The surface energy, net spin moment per atom and work function in the following table are calculated values. They were obtained with PBEsol in GPAW for 20 films with (111) faces.

```
crystal        crystal structure    film  surface energy (J/m²)  net moment per atom (μB)  work function (eV)
Fe(111)                      bcc   4.9 Å                    3.2                      2.58                 4.1
Fe3Pd(111)            Cu3Au type   4.2 Å                    2.2                      2.15                 4.8
Fe3Pt(111)            Cu3Au type   8.5 Å                    2.2                      2.13                 5.0
FeCo3(111)            Cu3Au type   8.0 Å                    2.5                      1.88                 5.2
GaFe3(111)            Cu3Au type   6.2 Å                    2.2                      1.76                 5.0
Fe3Ge(111)            Cu3Au type   8.3 Å                    1.8                      1.66                 4.8
Co(111)                      fcc  16.0 Å                    2.5                      1.63                 5.2
Co3Pt(111)            Cu3Au type   6.2 Å                    2.2                      1.46                 5.3
MnNi3(111)            Cu3Au type   8.1 Å                    2.4                      1.26                 5.0
FeNi3(111)            Cu3Au type   8.1 Å                    2.4                      1.18                 5.2
CrAu3(111)            Cu3Au type   4.7 Å                    1.0                      1.09                 5.1
FePd3(111)            Cu3Au type   4.4 Å                    1.7                      1.04                 5.1
Fe3W(111)             Cu3Au type   6.2 Å                    3.1                      0.79                 5.3
Mn3Ge(111)            Cu3Au type   4.1 Å                    1.9                      0.64                 4.8
Ni3Pt(111)            Cu3Au type   8.3 Å                    2.1                      0.64                 5.3
CoCu2(111)              fluorite   6.3 Å                    1.0                      0.60                 4.4
CoCu3(111)            Cu3Au type   4.1 Å                    1.8                      0.44                 4.9
TiAg3(111)            Cu3Au type   4.7 Å                    1.1                      0.35                 4.4
La2MnGa6(111)              Fm-3m   5.1 Å                    1.3                      0.20                 3.4
Cs2IrCl6(111)              Fm-3m  17.5 Å                    0.1                      0.11                 5.6
```

Of all crystals in the table, Fe(111) has the largest net spin moment per atom (2.58 μB), and Cs2IrCl6(111) has the smallest net spin moment per atom (0.11 μB). The surface energy and the net spin moment per atom tend to move together in this table, although not every pair of crystals follows the pattern. Not every pair fits. Take Fe3W(111) (surface energy 3.1 J/m², net spin moment per atom 0.79 μB) and Fe3Ge(111) (surface energy 1.8 J/m², net spin moment per atom 1.66 μB): Fe3W(111) has the higher surface energy, yet its net spin moment per atom is smaller. The tendency is broken once more by Co(111) and Fe3Pd(111). Although the surface energy of Co(111) is higher (2.5 J/m² against 2.2 J/m²), the net spin moment per atom of Co(111) is smaller, with 1.63 μB against 2.15 μB.